Calculated density of states near the Fermi level and Fermi velocity of crystals of three elements

For 8 crystals of three elements, the density of states near the Fermi level and Fermi velocity were calculated with PBE+SOC, using GPAW, and are collected in the table. Before these calculations, the structures were relaxed with PBEsol. The mean atomic mass is not a calculated result. It follows directly from the chemical formula.

| crystal | mean atomic mass (u) | DOS within 0.2 eV of the Fermi level (states/eV per atom) | mean Fermi velocity (×10⁵ m/s) |
|---|---|---|---|
| TiSnC2 (R-3m) | 47.6 | 0.2 | 5.0 |
| ZrHfN2 (P-6m2) | 74.4 | 0.3 | 4.9 |
| WSiC2 (R3m) | 59.0 | 0.4 | 3.4 |
| ScTiC2 (R-3m) | 29.2 | 0.4 | 5.6 |
| Ga2AsP (R-3m) | 61.3 | 0.4 | 8.2 |
| NbGe2Sb (R3m) | 90.0 | 0.5 | 3.4 |
| HfMoN2 (P-6m2) | 75.6 | 0.6 | 2.7 |
| BaLu2Zr (P-6m2) | 144.6 | 1.2 | 2.6 |

Where the mean atomic mass is higher, the Fermi velocity is usually lower. One exception is given by Ga2AsP and TiSnC2, with values of mean atomic mass of 61.3 u and 47.6 u and values of Fermi velocity of 8.2 ×10⁵ m/s and 5.0 ×10⁵ m/s. Here the crystal with the higher mean atomic mass, Ga2AsP, has the higher Fermi velocity. The Fermi velocity ranges from 2.6 ×10⁵ m/s for BaLu2Zr to 8.2 ×10⁵ m/s for Ga2AsP.